The table below lists the outward shift of the neighbours and maximum shift of a host atom of 13 point defects in crystals that contain gallium, all calculated with MACE-MPA-0 in MACE.

```
crystal      crystal structure                                               defect  mean outward shift of neighbours (Å)  max. shift of a host atom (Å)
GaS                          –            S-on-Ga antisite, sheet, cell of 36 atoms                                 0.167                          0.504
AlGa4P5                    R3m           Ga vacancy (site 1 of 4), cell of 39 atoms                                -0.151                          0.165
Al3Ga2Sb5                   Cm    Al-on-Ga antisite (site 2 of 2), cell of 30 atoms                                 0.002                          0.006
Ga3InCd2O8                R-3m                  Ga-on-Cd antisite, cell of 28 atoms                                -0.221                          0.280
AlGaInN3                  P3m1           Ga vacancy (site 1 of 2), cell of 35 atoms                                 0.319                          0.338
Ga2Ag                   P4/mmm                         Ga vacancy, cell of 23 atoms                                -0.086                          0.390
Ga2CdO4                 spinel                  Cd-on-Ga antisite, cell of 28 atoms                                 0.221                          0.307
Al2Ga3Sb4As                R3m    Sb-on-Ga antisite (site 3 of 3), cell of 30 atoms                                 0.196                          0.237
GaAlP2                     R3m  P vacancy (next to 1 Al and 3 Ga), cell of 27 atoms                                -0.363                          0.411
Ga2O3                     R-3c                          O vacancy, cell of 39 atoms                                 0.106                          0.139
Ga5InN6                     Cm           Ga vacancy (site 4 of 5), cell of 23 atoms                                 0.116                          0.186
AlGa2InO6                   R3                  Al-on-In antisite, cell of 40 atoms                                -0.174                          0.232
AlGa3In2As6                 Pm    As-on-In antisite (site 1 of 2), cell of 24 atoms                                -0.045                          0.083
```

Knowing the maximum shift of a host atom of a crystal here tells you little about its outward shift of the neighbours.